Results for crystals of four elements: formation energy, volume per atom and shear modulus

Entries: 9 crystals of four elements. Columns: formation energy, volume per atom and shear modulus, as calculated with PET-MAD-S 1.6 in UPET.

\begin{tabular}{lrrr}
\hline
crystal & formation energy (eV/atom) & volume per atom (Å³) & shear modulus (GPa) \\
\hline
HfTiNb2N4 (P2/m) & -1.5552 & 10.7 & 117.2 \\
TiTaCN (Cm) & -1.2739 & 10.4 & 160.6 \\
Ga3InCd2S8 (C2) & -0.8272 & 23.8 & 19.5 \\
GaInCdS4 (Ama2) & -0.8256 & 24.8 & 18.2 \\
CsPbICl2 (Pmmm) & -1.6004 & 41.2 & 4.9 \\
Hf2Te2HF3 (Fmmm) & -2.0139 & 23.4 & 35.5 \\
SnPb3Te2Se2 (I4/mmm) & -0.4987 & 32.0 & 20.3 \\
AlGaIn2N4 (P3m1) & -0.5395 & 13.2 & 76.8 \\
AlIn3SbN3 (Pmm2) & -0.0866 & 17.9 & 41.3 \\
\hline
\end{tabular}

Where the volume per atom is larger, the shear modulus is lower in most cases. The comparison between SnPb3Te2Se2 and Ga3InCd2S8 breaks the pattern. The volume per atom is 32.0 Å³ for SnPb3Te2Se2 and 23.8 Å³ for Ga3InCd2S8, but the shear modulus of SnPb3Te2Se2, 20.3 GPa, is higher than the 19.5 GPa found for Ga3InCd2S8.